### Calculated formation energy, net spin moment per atom and volume per atom of crystals that contain copper

Below are 16 crystals that contain copper. For each one, VASP calculations at the PBE+U level give the formation energy, net spin moment per atom and volume per atom shown.

| crystal | structure | formation energy (eV/atom) | net moment per atom (μB) | volume per atom (Å³) |
|---|---|---|---|---|
| Cs2VCuO4 | Cmc2_1 | -2.00 | 0.000 | 21.12 |
| Eu3Cu3Bi4 | I-43d | -0.42 | 0.000 | 26.82 |
| Fe3Cu2SbO8 | R-3m | -1.46 | 0.000 | 11.66 |
| NiCu2As2O7 | C2/c | -1.28 | 0.000 | 14.39 |
| Cr3CuAg4O8 | P2 | -1.31 | 0.096 | 11.75 |
| CoCuW2O8 | C2/c | -1.82 | 0.000 | 11.44 |
| K8Co2Cu3O10 | Cm | -1.40 | 0.217 | 17.63 |
| SrCr4Cu3O12 | Im-3 | -1.88 | 0.250 | 10.22 |
| EuIn4Cu | Cmcm | -0.28 | 0.000 | 24.68 |
| Ti2MnCu2F14 | Cm | -2.98 | 0.263 | 13.65 |
| Cs2VCuF6 | R-3m | -2.74 | 0.000 | 16.95 |
| Rb2FeCuF6 | I4/mmm | -2.57 | 0.000 | 16.05 |
| VAl3Cu3O8 | R-3m | -2.16 | 0.067 | 9.99 |
| CrCu2AgO4 | C2/c | -1.08 | 0.125 | 12.93 |
| CrCoCu2O4 | C2/m | -1.30 | 0.625 | 10.36 |
| Rb4MnCuF8 | I4/mcm | -2.77 | 0.429 | 18.43 |

EuIn4Cu has the highest formation energy in the table, -0.28 eV/atom, and Ti2MnCu2F14 has the lowest, -2.98 eV/atom. The formation energy and the net spin moment per atom show no clear relation in this table. The mean formation energy is -2.77 eV/atom for the 4 crystals that contain fluorine and -1.37 eV/atom for the rest.